The table lists 14 films that contain iodine with their band gap and surface energy, calculated with PBEsol in Quantum ESPRESSO.

| crystal | crystal structure | film | band gap (eV) | surface energy (J/m²) |
|---|---|---|---|---|
| BaZrPI(11-20) | R3m | 4.1 Å | 0.00 | 0.67 |
| InAg2IN2(100) | I-4m2 | 4.3 Å | 0.00 | 0.63 |
| ScCu2IN2(11-20) | P-6m2 | 9.7 Å | 0.00 | 0.55 |
| Sr2IN(11-20) | R-3m | 7.9 Å | 1.01 | 0.51 |
| AgBiPI(11-20) | R3m | 6.1 Å | 0.00 | 0.33 |
| MgZnPI(11-20) | P3m1 | 8.5 Å | 1.58 | 0.30 |
| NaIO4(001) | I4_1/a | 8.8 Å | 2.15 | 0.20 |
| Cs3RbI2Br2(10-10) | R-3m | 7.4 Å | 2.93 | 0.19 |
| ZnCdAsI(11-20) | R3m | 8.9 Å | 1.34 | 0.17 |
| KPtS6I(11-20) | P312 | 9.2 Å | 0.00 | 0.16 |
| Rb2ICl(110) | P4/mmm | 14.6 Å | 3.50 | 0.14 |
| NaI(001) | rock salt | 12.8 Å | 3.72 | 0.12 |
| Hg2AsI(11-20) | R3m | 6.8 Å | 1.61 | 0.10 |
| CsI(001) | rock salt | 11.4 Å | 3.94 | 0.08 |

Of all entries, the surface energy is highest for BaZrPI(11-20), at 0.67 J/m², and lowest for CsI(001), at 0.08 J/m². The band gap and the surface energy tend to move in opposite directions. Against the tendency, the surface energy of MgZnPI(11-20) is higher than that of KPtS6I(11-20) (0.30 J/m² against 0.16 J/m²), although MgZnPI(11-20) has the larger band gap (1.58 eV against 0.00 eV). A mean surface energy of 0.56 J/m² is found for the 3 crystals that contain nitrogen, against 0.22 J/m² for the rest.